Calculated band gap, surface energy and ionisation energy of films that contain selenium

So far I have finished 7 films that contain selenium. The table shows their band gap, surface energy and ionisation energy, all calculated with PBE in VASP.

| crystal | crystal structure | film | band gap (eV) | surface energy (J/m²) | ionisation energy (eV) |
|---|---|---|---|---|---|
| ZnHgSe2(11-20) | R3m | 6.3 Å | 1.125 | 0.195 | 5.57 |
| PbSe(110) | rock salt | 8.7 Å | 1.148 | 0.250 | 4.71 |
| Zn2CdSe3(010) | Imm2 | 12.5 Å | 1.363 | 0.298 | 5.72 |
| ZnCd2SeS2(010) | Imm2 | 6.2 Å | 1.534 | 0.366 | 5.66 |
| SiSe2(110) | I-42d | 8.0 Å | 1.861 | 0.446 | 6.16 |
| Cd4SeS3(11-20) | P3m1 | 6.4 Å | 1.910 | 0.310 | 6.00 |
| Ca2Zn2SeS3(11-20) | P3m1 | 8.3 Å | 2.368 | 0.293 | 5.16 |

Among these results, PbSe(110) has the lowest ionisation energy (4.71 eV) and SiSe2(110) the highest ionisation energy (6.16 eV). I see a general tendency for a higher ionisation energy to go with a higher surface energy. I note an exception in ZnHgSe2(11-20) compared with PbSe(110): its ionisation energy is higher (5.57 eV versus 4.71 eV), while its surface energy is lower (0.195 J/m² versus 0.250 J/m²).